Crystals of space group P2/c that contain oxygen: calculated mean nearest-neighbour distance, formation energy and effective hole mass

For 7 crystals of space group P2/c that contain oxygen, the mean nearest-neighbour distance, formation energy and effective hole mass were calculated in VASP at the r2SCAN level and are listed below.

| crystal | mean nearest-neighbour distance (Å) | formation energy (eV/atom) | hole mass (mₑ) |
|---|---|---|---|
| Hf2SiGeO8 | 1.7511 | −3.20 | 2.377 |
| TaBi2PO8 | 1.8033 | −2.19 | 1.210 |
| TaBi2AsO8 | 1.8726 | −1.86 | 0.958 |
| TaVBi2O8 | 1.8801 | −2.21 | 0.792 |
| NbFeO4 | 1.9184 | −2.43 | 1.633 |
| TaBi2SbO8 | 1.9522 | −1.80 | 0.950 |
| YNbO4 | 1.9686 | −3.52 | 1.777 |

The highest formation energy in the table belongs to TaBi2SbO8 (−1.80 eV/atom), the lowest to YNbO4 (−3.52 eV/atom). By and large, effective hole mass decreases as formation energy increases across these crystals. Against the tendency, TaBi2AsO8 shows a higher formation energy than TaVBi2O8 (−1.86 eV/atom vs. −2.21 eV/atom), while its effective hole mass is larger (0.958 mₑ vs. 0.792 mₑ). Of the crystals in the table, 4 contain tantalum. Their mean formation energy is −2.02 eV/atom, compared with −3.05 eV/atom for the remainder.